Calculations with PET-OMat-S in UPET 0.3.1 gave the shear modulus, bulk modulus, Poisson's ratio and Debye temperature of the 10 crystals that contain nickel listed here.

```
crystal      structure  shear modulus (GPa)  bulk modulus (GPa)  Poisson's ratio  elastic Debye temperature (K)
VCoNi3Mo            C2                   86              214.01             0.32                            454
ZrTa5NiGe2        Amm2                   79              180.60             0.31                            319
MnFe3Co2Ni2       Fmmm                   60              166.81             0.34                            398
NiCu2Ag           Pmm2                   42              135.75             0.36                            302
Al3Ni2Ag          P2/m                   51              127.57             0.32                            400
Fe3NiSbAs7          Pm                   75              121.39             0.25                            413
ZrNiGe2         P4/nmm                   62              115.03             0.27                            376
Zn3GaNi3As        Amm2                   30              114.44             0.38                            272
Fe8Co4NiPd3       Pmm2                   31              105.59             0.37                            270
In4Ni5Sn            Cm                   26               85.84             0.36                            227
```

The Poisson's ratio ranged from 0.25 for Fe3NiSbAs7 to 0.38 for Zn3GaNi3As. Crystals with a higher Poisson's ratio tended to have a lower shear modulus. Compared with ZrNiGe2, VCoNi3Mo had a higher Poisson's ratio, 0.32 against 0.27, but a higher shear modulus, 86 GPa against 62 GPa, contrary to the tendency.

The calculations did not settle whether each of these crystals can be made. Some of them exist only on paper.